For 14 crystals of space group P4/mmm, the formation energy and net spin moment per atom were calculated with PBEsol in VASP. The results follow. Mean atomic mass is determined by the formula and was not calculated.

| crystal | formation energy (eV/atom) | net moment per atom (μB) | mean atomic mass (u) |
|---|---|---|---|
| MnFe6Pd | 0.11 | 2.1 | 62 |
| GaCo4Ni3 | -0.07 | 0.9 | 60 |
| Mn6ZnGeC2 | -0.11 | 0.8 | 49 |
| CsVO2 | -0.27 | 0.6 | 54 |
| Ba2MnCoO6 | -2.03 | 0.5 | 48 |
| AlCo2Ag | 0.04 | 0.5 | 63 |
| Sr3Fe2CuO6 | -1.95 | 0.5 | 45 |
| HfFe2W | -0.08 | 0.5 | 119 |
| KYCo2O6 | -1.68 | 0.4 | 34 |
| Sr2FeBiO6 | -1.89 | 0.4 | 54 |
| Ca2VMnO6 | -2.63 | 0.3 | 28 |
| TiAgPt2 | -0.49 | 0.2 | 136 |
| YSc2TiO6 | -2.62 | 0.1 | 32 |
| CrHgPb2S4 | -0.27 | 0.0 | 99 |

MnFe6Pd shows the highest formation energy of the set, 0.11 eV/atom, and Ca2VMnO6 the lowest, -2.63 eV/atom. Crystals with a higher formation energy tend to have a higher mean atomic mass as well.

An exception is GaCo4Ni3. With a higher formation energy than TiAgPt2 (-0.07 eV/atom and -0.49 eV/atom), it has the lower mean atomic mass (60 u and 136 u). Crystals that contain oxygen, 7 in number, show a mean formation energy of -1.87 eV/atom, while the others show -0.12 eV/atom.